**Computed mean nearest-neighbour distance and density, crystals that contain oxygen**

Here we list 11 crystals that contain oxygen together with their mean nearest-neighbour distance and density. The values are results of MACE-MPA-0 calculations that we run in MACE 0.3.16. The formula gives the mean atomic mass, so no calculation enters it.

```
crystal,structure,mean atomic mass (u),mean nearest-neighbour distance (Å),density (g/cm³)
TiPbSeO2,P4/mmm,73.2,2.2884,7.285
NaCrO2,C2/m,26.7,2.1437,4.082
Ni2CuO3,Cmmm,38.2,2.1115,6.652
Ca2TaO4,Cmce,46.4,2.1036,5.621
TiFeBi2O6,R-3,61.8,2.0829,7.862
TaMoO4,Cmmm,56.8,2.0238,7.573
Ni3TeO6,R3,40.0,1.9881,6.180
Zr2TiGeO8,C222,35.9,1.9743,4.534
NbCrO4,I4_1md,34.8,1.9685,5.085
Hf2TiGeO8,Pm,50.5,1.8990,7.277
VInO4,I4_1/a,38.3,1.8401,5.551
```

In most cases, a higher mean atomic mass goes together with a higher density. The tendency does not hold for Ca2TaO4 and Ni2CuO3. With 46.4 u against 38.2 u, Ca2TaO4 has the higher mean atomic mass, yet its density (5.621 g/cm³) is lower than that of Ni2CuO3 (6.652 g/cm³). Although Ca2TaO4 has the heavier atoms, it has the lower density. Its volume per atom of 13.72 Å³, against 9.52 Å³ for Ni2CuO3, more than makes up for the extra mass. At the top of the range for density stands TiFeBi2O6 with 7.862 g/cm³. At the bottom stands NaCrO2 with 4.082 g/cm³.